### Overview of crystals that contain scandium with calculated density of states near the Fermi level and Fermi velocity

This table gives calculated values, not measured ones: the density of states near the Fermi level and Fermi velocity of 13 crystals that contain scandium, obtained with PBEsol in VASP. A relaxation with PBE precedes these calculations and supplies the crystal structures. The formula alone fixes the mean atomic mass, so this column is not a calculated result.

| crystal | DOS within 0.2 eV of the Fermi level (states/eV per atom) | mean atomic mass (u) | mean Fermi velocity (×10⁵ m/s) |
|---|---|---|---|
| ScTi2V (Pmm2) | 1.3 | 48 | 1.94 |
| ScZr2V (Pmm2) | 1.2 | 70 | 2.18 |
| ScHf2V (Pmm2) | 1.1 | 113 | 2.23 |
| YSc (R-3m) | 1.7 | 67 | 2.65 |
| ScTaFeCo (P4mm) | 0.7 | 85 | 2.75 |
| ScTa2V (Pmm2) | 1.1 | 114 | 3.00 |
| ScVC2 (R-3m) | 0.2 | 30 | 3.97 |
| ScGe (Cmcm) | 0.5 | 59 | 4.40 |
| ScCu (CsCl type) | 0.7 | 54 | 4.80 |
| ScCu3 (I4/mmm) | 0.5 | 59 | 4.96 |
| Sc2CN (P4/mmm) | 0.4 | 29 | 5.28 |
| ScZnAlPd (F-43m) | 0.4 | 61 | 5.36 |
| ScSb (rock salt) | 0.2 | 83 | 6.74 |

ScTi2V marks the lower end of the Fermi velocity values with 1.94 ×10⁵ m/s, and ScSb the upper end with 6.74 ×10⁵ m/s. Where the Fermi velocity is higher, the density of states near the Fermi level is mostly lower. Counter to this tendency, the density of states near the Fermi level of ScCu3 (0.5 states/eV per atom) is higher than that of ScVC2 (0.2 states/eV per atom), even though the Fermi velocity of ScCu3 is higher (4.96 ×10⁵ m/s vs 3.97 ×10⁵ m/s). Replacing one element by the next heavier one in its group raises the Fermi velocity at each step: ScTi2V 1.94 ×10⁵ m/s, ScZr2V 2.18 ×10⁵ m/s, ScHf2V 2.23 ×10⁵ m/s. Averaged over the 5 crystals that contain vanadium, the Fermi velocity is 2.66 ×10⁵ m/s, compared with 4.62 ×10⁵ m/s for the rest.